Table of outward shift of the neighbours, maximum shift of a host atom and defect formation energy for point defects in crystals that contain oxygen

The following entries cover 11 point defects in crystals that contain oxygen. Their outward shift of the neighbours, maximum shift of a host atom and defect formation energy are calculated values, obtained with MACE-MPA-0 in MACE.

| crystal | crystal structure | defect | mean outward shift of neighbours (Å) | max. shift of a host atom (Å) | defect formation energy (eV) |
|---|---|---|---|---|---|
| Cu2O | Pn-3m | O vacancy, cell of 47 atoms | −0.347 | 0.3 | 2.29 |
| La2TiZnO6 | R-3 | Zn-on-La antisite, cell of 30 atoms | −0.338 | 0.3 | 6.72 |
| MgZnO2 | R3m | O vacancy (next to 3 Mg and 1 Zn), cell of 27 atoms | −0.089 | 0.4 | 5.89 |
| Zr4O | Pm-3m | Zr vacancy (12-fold site), cell of 39 atoms | 0.042 | 0.0 | 0.98 |
| LaYAl2O6 | R32 | O vacancy (5-fold site), cell of 39 atoms | 0.090 | 0.4 | 6.45 |
| NbBO4 | I4_1/amd | Nb vacancy, cell of 35 atoms | 0.114 | 0.1 | 15.16 |
| Mg2Ti3O8 | P6_3mc | Mg vacancy (6-fold site), cell of 25 atoms | 0.125 | 0.2 | 8.19 |
| GeSnO4 | Cmmm | Ge vacancy, cell of 23 atoms | 0.146 | 0.2 | 10.97 |
| LuYO3 | R32 | O vacancy (site 2 of 2), cell of 29 atoms | 0.162 | 0.2 | 6.51 |
| HfTi2GeO8 | Pmmm | O vacancy (next to 2 Ge and 1 Ti), cell of 35 atoms | 0.264 | 0.4 | 3.31 |
| BaTiO3 | Amm2 | O vacancy (next to 1 Ti), −1.6% biaxial strain in the (001) plane, cell of 29 atoms | 0.294 | 0.3 | 5.01 |

The values give no sign of a systematic link between the defect formation energy and the outward shift of the neighbours. All defects are taken as neutral, with energies referred to exchange of atoms with the pure elements.